Results for crystals that contain scandium: band gaps

Calculations with WC in FLEUR provided the band gaps of the 8 crystals that contain scandium collected in the following table. The calculations rest on crystal structures obtained beforehand by relaxation with r2SCAN. Of the quantities listed, the mean atomic mass alone is taken from the formula and not from the calculations.

```
crystal,mean atomic mass (u),band gap (eV)
ScN (WC type),29,0.00
Sc3Al2InN6 (Cm),32,1.07
Sc2AlInN4 (Cmmm),36,0.88
Sc2GeS4 (I-4m2),42,0.44
YSc2InN4 (P2/m),44,0.74
LaScO3 (R-3c),46,4.03
YSc2In2N5 (R3m),48,1.16
ScPdSn (half-Heusler),90,0.00
```

Within this table, the band gap and the mean atomic mass show no clear relation to each other.